Densities of states near the Fermi level for crystals that contain aluminium

For this exercise, 10 crystals that contain aluminium were calculated with PBE+D3(BJ) in GPAW 26.7.0, and the table gives their densities of states near the Fermi level. The crystal structures used here had been relaxed beforehand with PBE. No calculation is needed for the mean atomic mass, which is determined by the formula alone.

```
crystal      structure  DOS within 0.2 eV of the Fermi level (states/eV per atom)  mean atomic mass (u)
Li5Al4           P-3m1                                                      0.146                 15.85
AlGaAsN            R3m                                                      0.152                 46.41
AlBSbP            Pmm2                                                      0.300                 47.63
Al2Cu           P4/mmm                                                      0.301                 39.17
LiAl3       Cu3Au type                                                      0.316                 21.97
Al2Cu           I4/mcm                                                      0.346                 39.17
Al3Ag       Cu3Au type                                                      0.348                 47.20
Al3Ag             C2/m                                                      0.368                 47.20
SrAlCdSi2         P3m1                                                      0.407                 56.64
Ce2Al2SiGe        Imm2                                                      2.108                 72.49
```

On the whole, a higher mean atomic mass goes with a higher density of states near the Fermi level in this table. A case that runs against it is AlGaAsN, whose mean atomic mass of 46.41 u exceeds the 21.97 u of LiAl3, while its density of states near the Fermi level of 0.152 states/eV per atom is lower than the value for LiAl3, 0.316 states/eV per atom. The highest density of states near the Fermi level in the table is that of Ce2Al2SiGe, at 2.108 states/eV per atom. At the other end stands Li5Al4, with 0.146 states/eV per atom.